The following table lists 6 films that contain titanium together with their surface energy, work function and density of states near the Fermi level, values that were obtained from WC calculations carried out in SIESTA.

| crystal | crystal structure | film | surface energy (J/m²) | work function (eV) | DOS within 0.2 eV of the Fermi level (states/eV per atom) |
|---|---|---|---|---|---|
| TiWO4(100) | I-4m2 | 5.8 Å | 1.596 | 4.047 | 0.395 |
| TiPdSi2(010) | P2_1/m | 5.3 Å | 1.652 | 4.410 | 0.673 |
| TiSi(100) | Cmmm | 7.3 Å | 1.825 | 3.692 | 0.710 |
| TiAl2(001) | I4_1/amd | 12.1 Å | 1.837 | 4.055 | 0.492 |
| Ti2O3(0001) | R-3c | 6.9 Å | 1.953 | 2.641 | 1.191 |
| TiMoN(110) | I4_1md | 5.9 Å | 3.066 | 3.152 | 0.973 |

The highest density of states near the Fermi level in the table is found for Ti2O3(0001), namely 1.191 states/eV per atom, and the lowest for TiWO4(100), namely 0.395 states/eV per atom. There is a general tendency for the density of states near the Fermi level to increase along with the surface energy: a higher surface energy usually goes together with a higher density of states near the Fermi level. The comparison between TiAl2(001) and TiPdSi2(010) does not fit this picture. The surface energy of TiAl2(001) is 1.837 J/m², higher than the 1.652 J/m² of TiPdSi2(010), but the density of states near the Fermi level of TiAl2(001) is lower, at 0.492 states/eV per atom compared with 0.673 states/eV per atom.